**Point defects in crystals that contain nitrogen: change in volume per atom, substitution energy and maximum gap near the Fermi level**

VASP calculations with PBEsol provided the change in volume per atom, substitution energy and maximum gap near the Fermi level of the 8 point defects in crystals that contain nitrogen in the table.

| crystal | crystal structure | defect | change in volume (%) | substitution energy (eV) | max. gap near the Fermi level (eV) |
|---|---|---|---|---|---|
| Si3Ge3N8 | P3 | Al-doped, cell of 28 atoms | 0.3 | -0.8 | 3.57 |
| MgSiN2 | Pna2_1 | O-doped, cell of 32 atoms | 1.5 | 0.4 | 3.54 |
| Sc2GaN3 | Immm | S-doped, cell of 30 atoms | 3.9 | 1.3 | 0.87 |
| Ga2InN3 | P6_3mc | Sn-doped, cell of 36 atoms | 2.4 | 1.9 | 0.21 |
| LiZnN | half-Heusler | Cd-doped, cell of 48 atoms | 4.2 | 4.2 | 0.28 |
| BN | wurtzite | C-doped, cell of 48 atoms | 0.6 | 4.7 | 4.57 |
| YScAl2N4 | P2/m | Sn-doped, cell of 32 atoms | 0.2 | 5.2 | 0.90 |
| Al2Ga3InN6 | Pm | Pb-doped, cell of 24 atoms | 5.5 | 5.7 | 0.74 |

A larger change in volume per atom tends to accompany a smaller maximum gap near the Fermi level, though not in every case. Contrary to this tendency, the maximum gap near the Fermi level of C-doped BN (4.57 eV) is larger than that of Sn-doped YScAl2N4 (0.90 eV), even though the change in volume per atom of C-doped BN (0.6 %) is larger than that of Sn-doped YScAl2N4 (0.2 %). C-doped BN has the largest maximum gap near the Fermi level in the table, 4.57 eV. The smallest value, 0.21 eV, belongs to Sn-doped Ga2InN3. Only neutral defects are treated, and the energies assume that atoms are exchanged with the pure elements.